**Calculated formation energy and volume per atom of crystals that contain tungsten**

The formation energy and volume per atom listed here for 9 crystals that contain tungsten are calculated values. We obtained them with rev-vdW-DF2 in CP2K.

```
crystal,formation energy (eV/atom),volume per atom (Å³)
ZrWS2 (Pmm2),-0.93,16.004
NbW3S8 (Pm),-0.91,18.604
W2SeS3 (P3m1),-0.89,18.772
PtWS4 (P2/m),-0.52,18.933
W3MoSe6S2 (P3m1),-0.69,20.140
W3SnSe8 (Pmm2),-0.27,22.711
Hf2WMoSe8 (Pmm2),-0.80,22.882
Ti3WTe8 (Imm2),-0.43,27.808
Hf3WTe8 (Imm2),-0.50,29.722
```

Of the crystals listed, W3SnSe8 has the highest formation energy (-0.27 eV/atom) and ZrWS2 the lowest (-0.93 eV/atom). As a rule, the volume per atom is larger where the formation energy is higher. This is a tendency, not a strict law. Compare PtWS4 with Hf2WMoSe8. Although PtWS4 has the higher formation energy (-0.52 eV/atom, against -0.80 eV/atom), its volume per atom of 18.933 Å³ is smaller than the 22.882 Å³ of Hf2WMoSe8. Likewise, the formation energy of W3SnSe8 (-0.27 eV/atom) is higher than the formation energy of Hf3WTe8 (-0.50 eV/atom), whereas the volume per atom of W3SnSe8 (22.711 Å³) is smaller than that of Hf3WTe8 (29.722 Å³). The mean formation energy is -0.79 eV/atom among the 5 crystals that contain sulfur and -0.50 eV/atom among the others.